**Band gaps across a set of crystals of three elements**

For 11 crystals of three elements, the table gives band gaps as calculated with rSCAN in GPAW. The crystal structures were relaxed beforehand with another method, PBE. The column of mean atomic mass follows from the formula alone.

```
crystal   structure  band gap (eV)  mean atomic mass (u)
Hf4InAg        C2/m          0.000                   156
Nb6GaSb        Pm-3          0.000                    94
Lu2SO2        P-3m1          3.430                    83
MnCdSe2         R3m          0.600                    81
In3SbS4       I-43m          0.830                    74
Nb4Pd3P8      P-4m2          0.000                    63
Ga2AsP         P3m1          1.136                    61
K5Sr2As3     I4/mmm          0.486                    60
CsK3Cl4       Pm-3m          5.155                    49
Al4CuRh      P4/mmm          0.000                    46
Mn3FeSi4         R3          0.000                    42
```

Across the table, the band gap and the mean atomic mass vary without a clear connection.